## Sheets that contain magnesium: ionisation energy, electron affinity and band gap

The following table gives calculated values of ionisation energy, electron affinity and band gap for 7 sheets that contain magnesium. All calculations used PBE0@PBE and were run in GPAW. Structural relaxation was carried out separately, with PBE+D3(BJ), prior to these calculations.

| crystal | form | ionisation energy (eV) | electron affinity (eV) | band gap (eV) |
|---|---|---|---|---|
| MgCl2 | 3 layers | 9.5 | 1.568 | 7.9 |
| MgZnCl4 | 2 layers | 9.4 | 2.563 | 6.8 |
| MgCdCl4 | 2 layers | 9.3 | 2.980 | 6.3 |
| Mg2H2O3 | 3 layers | 5.5 | 0.533 | 5.0 |
| Mg2SnBr6 | single layer | 7.2 | 2.829 | 4.4 |
| MgPb3I8 | single layer | 7.0 | 2.951 | 4.1 |
| MgCdI4 | single layer | 7.3 | 3.308 | 4.0 |

- In general, the higher the ionisation energy, the larger the band gap, although the trend is not strict.
- The trend does not hold for every pair. MgCdI4 has the higher ionisation energy (7.3 eV against 5.5 eV), yet its band gap is smaller than that of Mg2H2O3 (4.0 eV against 5.0 eV).
- The 3 crystals that contain chlorine have a mean band gap of 7.0 eV. The others have a mean of 4.4 eV.
- The band gap ranges from 4.0 eV for MgCdI4 to 7.9 eV for MgCl2.